A table of computed band gap, electron affinity and ionisation energy for films with (0001) faces

We calculated the band gap, electron affinity and ionisation energy of 11 films with (0001) faces with LDA. The runs were done in CP2K. The table below collects the results.

```
crystal           crystal structure                     film  band gap (eV)  electron affinity (eV)  ionisation energy (eV)
ScAl5O9(0001)                     –  13 Å, Sc at the surface           2.48                     1.0                   3.481
Y2O3(0001)                     R-3c                    5.0 Å           2.18                     1.5                   3.643
SiGe(0001)                    P-6m2         12.9 Å, H-capped           0.69                     3.3                   3.937
Si15As2N18(0001)                  –   7 Å, As at the surface           1.13                     4.3                   5.474
B6P(0001)                      R-3m                    7.9 Å           1.14                     4.4                   5.571
Te(0001)                     P3_121                    5.9 Å           0.53                     5.2                   5.719
La2O3(0001)                   P-3m1                   18.1 Å           3.84                     1.9                   5.767
Si3N4(0001)                  P6_3/m                    7.3 Å           1.87                     4.2                   6.119
Ge3N4(0001)                  P6_3/m                    4.6 Å           0.58                     5.7                   6.297
Al2S3(0001)                    R-3c                    8.2 Å           2.31                     4.8                   7.103
Ga2O3(0001)                    R-3c                    9.0 Å           2.87                     4.4                   7.235
```

We observe a positive trend between the electron affinity and the ionisation energy. Exceptions may occur. An exception appears for Si15As2N18(0001) and La2O3(0001). Their electron affinities are 4.3 eV and 1.9 eV, so the electron affinity of Si15As2N18(0001) is larger. Their ionisation energies are 5.474 eV and 5.767 eV, so the ionisation energy of Si15As2N18(0001) is lower. Ge3N4(0001) has the largest electron affinity in the table, at 5.7 eV. ScAl5O9(0001) has the smallest, at 1.0 eV. The 4 crystals that contain oxygen have a mean electron affinity of 2.2 eV. The remaining crystals average 4.6 eV.